Here we have 9 films with (11-20) faces. For each one, the maximum atomic spin moment and work function were calculated with PBEsol in SIESTA 5.4.2.

| crystal | crystal structure | film | max. spin moment of an atom (μB) | work function (eV) |
|---|---|---|---|---|
| CrSb(11-20) | NiAs type | 3.9 Å | 3.2 | 5.01 |
| V2Te2S(11-20) | P-6m2 | 7.5 Å | 1.2 | 4.91 |
| Co3Si2(11-20) | P-6m2 | 3.8 Å | 0.6 | 4.78 |
| Al2CoCu3(11-20) | – | 8 Å, Co at the surface | 0.8 | 4.47 |
| CoCu2Ru(11-20) | P3m1 | 6.4 Å | 1.8 | 4.35 |
| CoRh(11-20) | R-3m | 6.5 Å | 2.0 | 4.23 |
| CrTe(11-20) | NiAs type | 10.1 Å | 3.7 | 4.08 |
| CoAg(11-20) | R-3m | 9.3 Å | 1.9 | 4.06 |
| Ni(11-20) | hcp | 3.7 Å | 0.8 | 4.04 |

Put the maximum atomic spin moment next to the work function. No clear pattern shows up in this set. CrSb(11-20) has the largest work function here, 5.01 eV. Ni(11-20) has the smallest, 4.04 eV.